### Computed ionisation energy, band gap and electron affinity for a set of films with (100) faces

Calculated values (LDA, CP2K) of the ionisation energy, band gap and electron affinity for 12 films with (100) faces follow. All calculations use structures relaxed earlier with r2SCAN.

| crystal | crystal structure | film | ionisation energy (eV) | band gap (eV) | electron affinity (eV) |
|---|---|---|---|---|---|
| TiGeO4(100) | P-42_1m | 6.8 Å | 8.206 | 2.168 | 6.04 |
| Zn5SeS4(100) | Imm2 | 7.7 Å | 6.014 | 2.243 | 3.77 |
| AlGa4Sb5(100) | Imm2 | 4.4 Å | 5.041 | 1.021 | 4.02 |
| KHF2(100) | I4/mcm | 11.2 Å | 8.552 | 6.834 | 1.72 |
| YSc2InN4(100) | I4/mmm | 11.6 Å | 4.158 | 0.892 | 3.27 |
| Si3Sn(100) | P2/m | 22.8 Å, H-capped | 4.358 | 0.309 | 4.05 |
| Al2O3(100) | C2/m | 5.7 Å | 7.237 | 4.317 | 2.92 |
| ZnCd2Se2S(100) | I-4m2 | 4.2 Å | 5.847 | 1.963 | 3.88 |
| AlInP2(100) | P-4m2 | 6.0 Å | 5.495 | 0.438 | 5.06 |
| Hg5TeSe4(100) | I-4m2 | 8.8 Å | 5.298 | 0.532 | 4.77 |
| In5Sb2As3(100) | I-4m2 | 8.9 Å | 4.729 | 0.550 | 4.18 |
| In3As2P(100) | Imm2 | 4.3 Å | 5.329 | 1.610 | 3.72 |

The highest ionisation energy in the table belongs to KHF2(100) (8.552 eV), the lowest to YSc2InN4(100) (4.158 eV). Where the ionisation energy is higher, the band gap is mostly larger too.

AlInP2(100) and AlGa4Sb5(100) do not fit. The ionisation energy is higher for AlInP2(100) (5.495 eV against 5.041 eV), while the band gap of AlInP2(100) is smaller (0.438 eV against 1.021 eV). Averaged over the 4 crystals that contain indium, the ionisation energy is 4.928 eV. For the remaining crystals it is 6.319 eV.